Calculated refractive index at 193 nm and net spin moment per atom of crystals that contain vanadium

This table holds 7 crystals that contain vanadium. For each one it gives the refractive index at 193 nm and net spin moment per atom, as calculated with r2SCAN in VASP.

| crystal | refractive index at 193 nm | net moment per atom (μB) |
|---|---|---|
| VIn3O6 (R3) | 2.23 | 0.2 |
| ZrVN2 (P4/mmm) | 2.50 | 0.5 |
| SrVO3 (cubic perovskite) | 1.78 | 0.2 |
| V2O3 (R-3c) | 2.69 | 0.8 |
| Zr3VN4 (Pm-3m) | 2.59 | 0.3 |
| VCu8 (I4/mmm) | 1.10 | 0.3 |
| VInO3 (R3c) | 2.32 | 0.4 |

Crystals with a higher refractive index at 193 nm mostly have a larger net spin moment per atom as well. There are exceptions. Among the departures from this tendency is VIn3O6. Its refractive index at 193 nm of 2.23 exceeds the 1.10 of VCu8, whereas its net spin moment per atom (0.2 μB) is smaller than the 0.3 μB found for VCu8.